For 10 crystals of four elements, the net spin moment per atom, density of states near the Fermi level and degree of spin polarisation near the Fermi level were calculated with optB86b-vdW using VASP, and the results are collected in the following table. The geometries were taken from an earlier relaxation with PBE. Of the quantities in the table, the mean atomic mass is the one that follows from the formula rather than from a calculation.

| crystal | structure | net moment per atom (μB) | DOS within 0.2 eV of the Fermi level (states/eV per atom) | degree of spin polarisation (%) | mean atomic mass (u) |
|---|---|---|---|---|---|
| Nb4CrCN4 | R3m | 0.2 | 0.43 | 11.36 | 49 |
| Sr2ZrVS6 | P-3m1 | 0.1 | 0.37 | 51.18 | 51 |
| RbLaRu2O6 | P4/mmm | 0.1 | 0.74 | 8.93 | 52 |
| VFeNiGe | F-43m | 0.3 | 1.13 | 42.33 | 60 |
| Ba2ZrVS6 | P-3m1 | 0.0 | 0.36 | 53.54 | 61 |
| NbRuPb2O6 | P4/mmm | 0.1 | 0.30 | 42.58 | 70 |
| ZrVPb2S6 | P-3m1 | 0.1 | 0.34 | 38.21 | 75 |
| Ba2MnHgS4 | P4/mmm | 0.5 | 0.25 | 71.05 | 82 |
| VFeIrGe | F-43m | 0.5 | 0.81 | 70.28 | 93 |
| FeNiPdPt | Pmmm | 1.2 | 0.92 | 59.61 | 104 |

On the whole, the degree of spin polarisation near the Fermi level follows the mean atomic mass, with crystals of higher mean atomic mass mostly showing a higher degree of spin polarisation near the Fermi level. The trend does not hold for every pair. For ZrVPb2S6 the mean atomic mass is 75 u, higher than the 51 u of Sr2ZrVS6, but the degree of spin polarisation near the Fermi level of ZrVPb2S6 is 38.21 %, which is lower than the 51.18 % found for Sr2ZrVS6. Among all entries, the highest degree of spin polarisation near the Fermi level is found for Ba2MnHgS4 and the lowest degree of spin polarisation near the Fermi level for RbLaRu2O6, with values of 71.05 % and 8.93 % respectively.